# On the formation energy, elastic constant C44, elastic constant C12 and volume per atom of crystals of three elements

The table below collects the formation energy, elastic constant C44, elastic constant C12 and volume per atom of 11 crystals of three elements, all of them calculated with PET-OMat-S in UPET.

| crystal | structure | formation energy (eV/atom) | C44 (GPa) | C12 (GPa) | volume per atom (Å³) |
|---|---|---|---|---|---|
| TaCrN2 | P-6 | −0.706 | 111 | 237.5 | 10.3 |
| FeCo3Ni | R3m | 0.015 | 62 | 124.3 | 11.0 |
| Co4Ni3W | P-4m2 | 0.010 | 142 | 163.1 | 11.4 |
| Mn2Co5Pt3 | P3m1 | 0.089 | 31 | 99.4 | 12.6 |
| InFe2Rh3 | P-3m1 | −0.146 | 58 | 130.8 | 14.8 |
| CuBS2 | R3m | −0.118 | 36 | 101.9 | 14.8 |
| Lu2MgC2 | P-3m1 | −0.067 | 104 | 87.2 | 15.3 |
| LiMgP | P-62m | −0.718 | 34 | 28.6 | 15.9 |
| AlInPt | half-Heusler | −0.601 | 24 | 93.1 | 20.1 |
| ScNbPb4 | I422 | 0.027 | 24 | 55.4 | 26.1 |
| GaInAs2 | P3m1 | −0.252 | 25 | 34.4 | 26.8 |

A tendency can be seen between the two properties, in that a higher elastic constant C44 usually comes with a smaller volume per atom. Compare Lu2MgC2 and Mn2Co5Pt3. Although the elastic constant C44 of Lu2MgC2 is higher (104 GPa against 31 GPa), its volume per atom (15.3 Å³) is larger than the 12.6 Å³ of Mn2Co5Pt3.